## A computational survey of distance to the site's neighbours, substitution energy and maximum gap near the Fermi level in point defects in crystals that contain germanium

This table collects rev-vdW-DF2 results for the distance to the site's neighbours, substitution energy and maximum gap near the Fermi level of 8 point defects in crystals that contain germanium. I performed the calculations with VASP.

```json
[
  {"crystal": "ScGe2SbTe5", "crystal structure": "P3m1", "defect": "In-doped, cell of 36 atoms", "mean distance to neighbours (Å)": 3.0944, "substitution energy (eV)": -0.122, "max. gap near the Fermi level (eV)": 0.2},
  {"crystal": "Sc2Ge2Te5", "crystal structure": "P-3m1", "defect": "Ca-doped, cell of 36 atoms", "mean distance to neighbours (Å)": 3.0918, "substitution energy (eV)": 0.450, "max. gap near the Fermi level (eV)": 0.7},
  {"crystal": "GeBi2Te4", "crystal structure": "R-3m", "defect": "Ga-doped, cell of 28 atoms", "mean distance to neighbours (Å)": 3.0182, "substitution energy (eV)": -0.072, "max. gap near the Fermi level (eV)": 0.5},
  {"crystal": "Sc2Ge2S5", "crystal structure": "P-3m1", "defect": "Br-doped, cell of 36 atoms", "mean distance to neighbours (Å)": 2.9349, "substitution energy (eV)": 1.145, "max. gap near the Fermi level (eV)": 0.8},
  {"crystal": "GeSb2Te4", "crystal structure": "R3m", "defect": "Ag-doped, cell of 28 atoms", "mean distance to neighbours (Å)": 2.8508, "substitution energy (eV)": 0.341, "max. gap near the Fermi level (eV)": 0.2},
  {"crystal": "GeSb2S4", "crystal structure": "R3m", "defect": "Se-doped, cell of 28 atoms", "mean distance to neighbours (Å)": 2.7851, "substitution energy (eV)": 0.086, "max. gap near the Fermi level (eV)": 0.3},
  {"crystal": "GeBi2Se4", "crystal structure": "R3m", "defect": "Sb-doped, cell of 28 atoms", "mean distance to neighbours (Å)": 2.7480, "substitution energy (eV)": 0.155, "max. gap near the Fermi level (eV)": 0.3},
  {"crystal": "GeS", "crystal structure": "Pnma", "defect": "N-doped, cell of 32 atoms", "mean distance to neighbours (Å)": 1.9440, "substitution energy (eV)": 2.068, "max. gap near the Fermi level (eV)": 1.0}
]
```

I observe a tendency for the maximum gap near the Fermi level to increase along with the substitution energy, with some exceptions. An exception is found for Ag-doped GeSb2Te4 and Ga-doped GeBi2Te4: the substitution energy of Ag-doped GeSb2Te4 is higher (0.341 eV against −0.072 eV), yet its maximum gap near the Fermi level is smaller (0.2 eV against 0.5 eV).

The defects are treated as neutral, and each energy assumes that atoms are exchanged with the pure elements.